## Point defects in crystals that contain aluminium, calculated maximum shift of a host atom, outward shift of the neighbours and defect formation energy

Listed here are 9 point defects in crystals that contain aluminium with their maximum shift of a host atom, outward shift of the neighbours and defect formation energy. I obtained every value from SevenNet-l3i5 calculations run in SevenNet.

```
crystal    crystal structure                                                                                      defect  max. shift of a host atom (Å)  mean outward shift of neighbours (Å)  defect formation energy (eV)
ScAlGa2O6                 Cm                                         O vacancy (next to 1 Ga and 2 Sc), cell of 29 atoms                            0.8                                -0.151                           4.9
Al4AsP3                I-42m                 P-on-As antisite, −0.5% biaxial strain in the (001) plane, cell of 40 atoms                            0.1                                -0.080                          -0.3
Al2CoRu              Heusler                                                         Al-on-Co antisite, cell of 32 atoms                            0.1                                 0.106                           0.7
AlCu3                 P2_1/m                                        Cu vacancy (next to 5 Al and 7 Cu), cell of 31 atoms                            0.1                                -0.018                           1.1
AlGa3O6                   Cm                                                   O vacancy (site 4 of 6), cell of 29 atoms                            0.4                                -0.020                           5.1
Ga3AlAs4                  Cm                                                  Ga vacancy (site 1 of 3), cell of 31 atoms                            0.3                                -0.265                           2.2
GaAlN2                  P3m1                                                                Al vacancy, cell of 35 atoms                            0.3                                 0.238                           9.4
Al4C3                   R-3m  Al-on-C antisite (6-fold site), −1.5% biaxial strain in the (0001) plane, cell of 28 atoms                            0.3                                 0.272                           5.0
AlGaIn2O6              P-6m2                                                  O vacancy (next to 3 Ga), cell of 29 atoms                            0.1                                -0.124                           4.5
```

Of all entries, the Al vacancy in GaAlN2 shows the highest defect formation energy (9.4 eV) and the P-on-As antisite in Al4AsP3 the lowest (-0.3 eV). As a rule, a larger maximum shift of a host atom goes with a higher defect formation energy in this table, with some exceptions. The tendency does not hold for the O vacancy in ScAlGa2O6 and the Al vacancy in GaAlN2. Although the O vacancy in ScAlGa2O6 has the larger maximum shift of a host atom, 0.8 Å compared with 0.3 Å, its defect formation energy of 4.9 eV is lower than the 9.4 eV of the Al vacancy in GaAlN2. I find a mean defect formation energy of 5.2 eV for the 5 crystals that contain gallium and of 1.6 eV for the remainder. All defects here are neutral. Their energies refer to atoms exchanged with the pure elements.